The band gap, formation energy and volume per atom given below for 6 crystals of space group R3c come from calculations with LAK in VASP.

| crystal | band gap (eV) | formation energy (eV/atom) | volume per atom (Å³) |
|---|---|---|---|
| CsGeF3 | 4.6 | −2.7157 | 21.02 |
| LiTaO3 | 4.6 | −3.0634 | 10.74 |
| CsPbF3 | 4.2 | −2.8670 | 22.25 |
| CsSnF3 | 3.9 | −2.7915 | 22.60 |
| AlBiO3 | 3.6 | −2.3131 | 11.37 |
| Zr3CN | 0.0 | −1.0903 | 15.39 |

Replacing one element by its heavier group neighbours does not shift the band gap the same way at each step: CsGeF3 4.6 eV, CsSnF3 3.9 eV, CsPbF3 4.2 eV. The formation energy tends to run against the band gap, being lower for most crystals whose band gap is larger. CsGeF3 and CsPbF3 go against this tendency: with a band gap of 4.6 eV, CsGeF3 exceeds CsPbF3 (4.2 eV) in this respect, yet its formation energy, −2.7157 eV/atom, is higher than that of CsPbF3, −2.8670 eV/atom. Averaged over the 3 crystals that contain fluorine, the band gap is 4.2 eV, whereas the remaining crystals average 2.7 eV.